**Calculated maximum gap near the Fermi level and defect formation energy across point defects in crystals that contain tin**

The table lists 8 point defects in crystals that contain tin. For each one it gives the maximum gap near the Fermi level and defect formation energy. All values were calculated with LDA in CP2K.

```
crystal	crystal structure	defect	max. gap near the Fermi level (eV)	defect formation energy (eV)
Sn4Te2SeS	P2/m	S-on-Se antisite, −1.5% biaxial strain in the (001) plane, cell of 32 atoms	0.20	-0.124
GeSn2Se5S	Cm	Se-on-Ge antisite, cell of 36 atoms	0.21	0.691
TiSnS4	P3m1	S interstitial, cell of 25 atoms	0.39	0.544
ZrSnS4	P-3m1	S-on-Sn antisite, cell of 24 atoms	0.53	2.252
TiSnSe2S2	P3m1	Ti vacancy, cell of 23 atoms	0.55	5.435
SnS2	CdI2 type	S-on-Sn antisite, −2.4% biaxial strain in the (0001) plane, cell of 27 atoms	1.17	2.829
Ge3SnO8	Cmmm	Sn-on-Ge antisite (site 1 of 2), cell of 24 atoms	1.82	0.733
SiGe2SnO8	P2	O vacancy (site 3 of 4), cell of 23 atoms	2.07	3.992
```

Sort the crystals by defect formation energy, and the maximum gap near the Fermi level mostly climbs along with it. The tendency does not hold for the Ti vacancy in TiSnSe2S2 and the Sn-on-Ge antisite in Ge3SnO8. With 5.435 eV against 0.733 eV, the Ti vacancy in TiSnSe2S2 has the higher defect formation energy, but with 0.55 eV against 1.82 eV, its maximum gap near the Fermi level is smaller. Each defect is neutral. Its energy is given for atoms exchanged with the pure elements.